**A comparison of minimum optical phonon frequency, longitudinal speed of sound and shear modulus among crystals that contain mercury**

The table below lists the minimum optical phonon frequency, longitudinal speed of sound and shear modulus of 10 crystals that contain mercury, calculated with LDA in GPAW. Keep in mind that the mean atomic mass is taken from the formula and is not an output of the calculations.

| crystal | structure | min. optical phonon at Γ (cm⁻¹) | longitudinal speed of sound (km/s) | mean atomic mass (u) | shear modulus (GPa) |
|---|---|---|---|---|---|
| ZnHg2Te3 | I-4m2 | 23.8 | 3.1 | 141.56 | 18 |
| Cd3HgTe2Se2 | Pmm2 | 23.4 | 3.3 | 118.87 | 15 |
| MgHg2Te3 | P3m1 | 20.5 | 3.0 | 134.71 | 13 |
| LiHgP | half-Heusler | 169.2 | 4.0 | 79.50 | 37 |
| MgHgSe2 | P-4m2 | 37.0 | 3.5 | 95.71 | 15 |
| Hg2Pd | P4/mmm | 48.6 | 3.2 | 169.20 | 29 |
| BeHgS2 | P-4m2 | 70.9 | 4.5 | 68.43 | 32 |
| MgHgS2 | P3m1 | 45.3 | 4.1 | 72.25 | 16 |
| ZnHgS2 | P3m1 | 38.9 | 4.0 | 82.52 | 24 |
| LuHgSn | half-Heusler | 109.5 | 2.6 | 164.76 | 3 |

In this set, a higher longitudinal speed of sound generally comes with a lower mean atomic mass, although the relation is not strict. The trend has exceptions. Hg2Pd has a higher longitudinal speed of sound than MgHg2Te3 (3.2 km/s against 3.0 km/s), yet its mean atomic mass, 169.20 u, is higher than that of MgHg2Te3, 134.71 u. BeHgS2 has the highest longitudinal speed of sound in the set, at 4.5 km/s, while the lowest longitudinal speed of sound belongs to LuHgSn, at 2.6 km/s.